We calculated the shear modulus, mean nearest-neighbour distance and bulk modulus for 13 elemental crystals with PET-MAD-S 1.6 in UPET 0.3.1. The results are given in the table.

| crystal | structure | shear modulus (GPa) | mean nearest-neighbour distance (Å) | bulk modulus (GPa) |
|---|---|---|---|---|
| Ir | fcc | 181.87 | 2.72 | 273.43 |
| Fe | fcc | 150.14 | 2.40 | 246.75 |
| Rh | fcc | 147.41 | 2.69 | 238.30 |
| V | bcc | 24.80 | 2.60 | 121.66 |
| Ti | hcp | 28.64 | 2.89 | 97.74 |
| Ti | fcc | 20.20 | 2.93 | 85.98 |
| Al | I4/mmm | 31.25 | 2.82 | 84.01 |
| Ag | P6_3/mmc | 30.74 | 2.91 | 83.73 |
| Ge | diamond | 35.91 | 2.46 | 59.84 |
| Bi | bcc | 10.90 | 3.43 | 56.31 |
| Mg | bcc | 16.66 | 3.08 | 37.27 |
| Y | fcc | 17.52 | 3.61 | 35.36 |
| Na | bcc | 3.40 | 3.66 | 8.71 |

Of all entries, Na had the largest mean nearest-neighbour distance (3.66 Å) and Fe the smallest mean nearest-neighbour distance (2.40 Å). As a rule, though not without exceptions, the crystals with the larger mean nearest-neighbour distance were those with the lower shear modulus. This did not hold for Ir and Ge. Although the mean nearest-neighbour distance was larger for Ir (2.72 Å) than for Ge (2.46 Å), the shear modulus of Ir (181.87 GPa) was higher than that of Ge (35.91 GPa).